We calculated the electron affinity and band gap of 7 films that contain chlorine with LDA. The calculations were run in Quantum ESPRESSO. The results are in the table. Before these calculations, the structures had been relaxed with a different method, r2SCAN.

```
crystal	crystal structure	film	electron affinity (eV)	band gap (eV)
BaCl2(010)	Pnma	9.4 Å	2.1	4.79
SrCl2(110)	fluorite	22.0 Å	2.0	4.37
Li2HCl(11-20)	R-3m	15.0 Å	2.1	3.48
CsClO3(11-20)	R3m	6.3 Å	1.3	5.29
KClO3(010)	P2_1/m	16.8 Å	1.9	5.11
AgCl(001)	rock salt	16.3 Å	5.1	0.73
CsICl2(10-10)	R-3m	7.2 Å	4.0	2.04
```

Crystals with a larger band gap mostly have a smaller electron affinity. This is a trend, not a strict rule. BaCl2(010) does not fit the trend when compared with SrCl2(110). It has the larger band gap of the two (4.79 eV and 4.37 eV). However, its electron affinity is larger (2.1 eV and 2.0 eV).